**The minimum optical phonon frequency and mean nearest-neighbour distance of crystals that contain oxygen**

The 8 crystals that contain oxygen in the table below are compared by their minimum optical phonon frequency and mean nearest-neighbour distance. Every entry is a calculated value, obtained with PBEsol as implemented in VASP.

<table>
<tr><th>crystal</th><th>min. optical phonon at Γ (cm⁻¹)</th><th>mean nearest-neighbour distance (Å)</th></tr>
<tr><td>HfMoO5 (Pm)</td><td>−241.3</td><td>1.878</td></tr>
<tr><td>ZrSi2GeO8 (I-4m2)</td><td>−72.4</td><td>1.702</td></tr>
<tr><td>NaTi2BiO6 (C2/m)</td><td>−31.8</td><td>1.936</td></tr>
<tr><td>AlIn3Cu4O8 (P2/m)</td><td>45.8</td><td>1.899</td></tr>
<tr><td>Gd2SeO2 (I4/mmm)</td><td>64.4</td><td>2.447</td></tr>
<tr><td>Ca3PbO4 (C2/m)</td><td>72.8</td><td>2.377</td></tr>
<tr><td>HfSnO4 (Pnc2)</td><td>113.7</td><td>2.030</td></tr>
<tr><td>Mg2GeSnO6 (R3)</td><td>169.0</td><td>1.955</td></tr>
</table>

A higher minimum optical phonon frequency usually goes along with a larger mean nearest-neighbour distance, although the pattern is not strict. The trend fails for Mg2GeSnO6 against Gd2SeO2: Mg2GeSnO6 leads in minimum optical phonon frequency (169.0 cm⁻¹ against 64.4 cm⁻¹), but its mean nearest-neighbour distance is smaller (1.955 Å against 2.447 Å). Among these crystals, Mg2GeSnO6 has the highest minimum optical phonon frequency, at 169.0 cm⁻¹, and HfMoO5 the lowest, at −241.3 cm⁻¹. The phonon frequencies in the table follow the usual convention, in which an imaginary frequency is written as a negative number. Any such value signals that the structure cannot remain stable in this form. Not every crystal in this list is known to be obtainable, and calculations of this sort cannot decide the question. A few exist only on paper.